For this report, the lattice parameter a and density of 10 crystals with the cubic perovskite structure were calculated with PET-OMat-S using UPET 0.3.1, and the results are collected in the following table. While the other values come from the calculations, the mean atomic mass is fixed by the formula of each crystal.

| crystal | a (Å) | density (g/cm³) | mean atomic mass (u) |
|---|---|---|---|
| KCdI3 | 5.997 | 4.1 | 106.4 |
| CsCdCl3 | 5.331 | 3.9 | 70.3 |
| CrPbO3 | 3.905 | 8.6 | 61.4 |
| CsSrF3 | 4.831 | 4.1 | 55.5 |
| AgNbO3 | 4.023 | 6.3 | 49.8 |
| LaCoO3 | 3.840 | 7.2 | 49.2 |
| YMnS3 | 4.592 | 4.1 | 48.0 |
| SrZrO3 | 4.173 | 5.2 | 45.4 |
| CaMoO3 | 4.020 | 4.7 | 36.8 |
| KNiF3 | 4.068 | 3.8 | 31.0 |

In most cases, the crystals with a higher density are the ones whose lattice parameter a is smaller, so the two properties tend to change in opposite directions. Not all crystals fit this pattern, as the case of KCdI3 and KNiF3 shows: the density of KCdI3 is higher (4.1 g/cm³ against 3.8 g/cm³), while its lattice parameter a is larger (5.997 Å against 4.068 Å).

Taking only the 5 crystals that contain oxygen, the mean lattice parameter a is 3.992 Å, while for the remaining crystals it is 4.964 Å. The two ends of the range of lattice parameter a are KCdI3, with the largest lattice parameter a of 5.997 Å, and LaCoO3, with the smallest lattice parameter a of 3.840 Å.